### Computed mean nearest-neighbour distance and formation energy, crystals that contain germanium

For each of 7 crystals that contain germanium, the file records the mean nearest-neighbour distance and formation energy as calculated with PBEsol using VASP.

| crystal | mean nearest-neighbour distance (Å) | formation energy (eV/atom) |
|---|---|---|
| TiPt7Si5Ge3 (Pm) | 2.4567 | -0.628 |
| ZrGeO4 (P-4m2) | 1.9506 | -2.420 |
| TaSi5Ge4C2 (Pm) | 2.1262 | 0.196 |
| Ge5Te4Se (I4/mmm) | 2.8763 | -0.104 |
| Si5GePb2 (Cm) | 2.4602 | 0.289 |
| CdNiGe8 (C222) | 2.4980 | 0.105 |
| Rb2Ge2Br3Cl3 (P-4m2) | 2.8518 | -1.269 |

Of the crystals listed, ZrGeO4 has the lowest formation energy (-2.420 eV/atom) and Si5GePb2 the highest (0.289 eV/atom). Sorting by mean nearest-neighbour distance does not bring the values of formation energy into any recognisable order. Ge5Te4Se and Rb2Ge2Br3Cl3 have nearly the same mean nearest-neighbour distance (2.8763 Å and 2.8518 Å) but clearly different values of formation energy (-0.104 eV/atom and -1.269 eV/atom).

These calculations do not show whether all of these crystals can be made, and some of them exist only on paper.